# Computed maximum atomic spin moments of crystals of space group P4/nmm

I calculated the maximum atomic spin moments of 8 crystals of space group P4/nmm with WC, using FLEUR, and collected the results in the following table. The crystal structures used here had been relaxed beforehand with PBEsol. The mean atomic mass followed from the formula and was therefore not one of the calculated results.

| crystal | mean atomic mass (u) | max. spin moment of an atom (μB) |
|---|---|---|
| CeFePO | 61 | 0.000 |
| Co2As | 64 | 0.557 |
| MnAlGe | 52 | 1.752 |
| LaMnGe | 89 | 1.936 |
| Fe2As | 62 | 2.228 |
| FeCoPtMo | 101 | 2.616 |
| TbCuAs2 | 93 | 5.920 |
| EuPd2Sn2 | 120 | 6.691 |

- EuPd2Sn2 had the largest maximum atomic spin moment of all the crystals, 6.691 μB, whereas the maximum atomic spin moment of CeFePO was the smallest, 0.000 μB.
- Crystals with a larger maximum atomic spin moment tended to have a higher mean atomic mass as well.
- An exception to this was MnAlGe: its maximum atomic spin moment (1.752 μB) was larger than that of CeFePO (0.000 μB), but its mean atomic mass (52 u) was lower than that of CeFePO (61 u).